Below are the distance to the site's neighbours and change in volume per atom of 6 point defects in crystals that contain cobalt. Each value comes from a PET-OMat-S calculation carried out in UPET.

```
crystal     crystal structure    defect  mean distance to neighbours (Å)  change in volume (%)
CoRuSi                  P-62m  16.7% Ni                           2.5557                −2.256
Al2CoRh                P4/mmm  12.5% Pd                           2.7510                 0.492
TaNb2Co8Ni               Pmm2  12.5% Mn                           2.5950                 1.351
CoNiB                    Ima2    25% Mn                           2.4904                 1.820
CoSi                CsCl type  12.5% Zn                           2.5139                 3.456
MgCoO2                   R-3m    25% Bi                           2.3327                10.412
```

The change in volume per atom and the distance to the site's neighbours largely run against each other: a larger change in volume per atom usually comes with a smaller distance to the site's neighbours. Not every pair fits, however. Compared with CoRuSi with 16.7% Ni, Al2CoRh with 12.5% Pd has the larger change in volume per atom, 0.492 % against −2.256 %, and still its distance to the site's neighbours of 2.7510 Å is larger than the 2.5557 Å of CoRuSi with 16.7% Ni. Among these crystals, MgCoO2 with 25% Bi has the smallest distance to the site's neighbours, 2.3327 Å, and Al2CoRh with 12.5% Pd the largest, 2.7510 Å.